# Computed volume per atom, formation energy, density of states near the Fermi level and density for a set of crystals that contain molybdenum

A table of 9 crystals that contain molybdenum is given below, with the volume per atom, formation energy, density of states near the Fermi level and density of each. These quantities were computed with r2SCAN+D3(BJ), and the unnamed code was used for the calculations.

```
crystal             volume per atom (Å³)  formation energy (eV/atom)  DOS within 0.2 eV of the Fermi level (states/eV per atom)  density (g/cm³)
LaCuMo2O6 (P4/mmm)                12.103                      −2.048                                                       0.39              6.7
TaWMoS6 (P3m1)                    18.285                      −1.101                                                       0.25              6.6
TaMoSe2S2 (P-6m2)                 19.920                      −1.019                                                       0.42              6.9
TaMoS4 (P-6m2)                    18.674                      −1.157                                                       0.39              6.0
HfMoS4 (P-6m2)                    19.889                      −1.272                                                       0.19              5.6
MoN (WC type)                      9.974                      −0.461                                                       0.53              9.2
TaMoC2 (P4/mmm)                   10.643                      −0.324                                                       0.44             11.7
TaWMoS6 (Cm)                      18.261                      −1.115                                                       0.28              6.6
Hf2TiMoN2 (Amm2)                  13.566                      −1.191                                                       0.47             10.8
```

- In general, the density of states near the Fermi level tends to be higher where the density is higher. This is a tendency, not a strict rule.
- The trend does not hold everywhere. Compared with MoN, TaMoC2 has a higher density (11.7 g/cm³ against 9.2 g/cm³), but its density of states near the Fermi level is lower (0.44 states/eV per atom against 0.53 states/eV per atom).
- The density of LaCuMo2O6 (6.7 g/cm³) is close to that of TaWMoS6 (P3m1) (6.6 g/cm³). Their density of states near the Fermi level, however, differs clearly, with 0.39 states/eV per atom for LaCuMo2O6 against 0.25 states/eV per atom for TaWMoS6 (P3m1).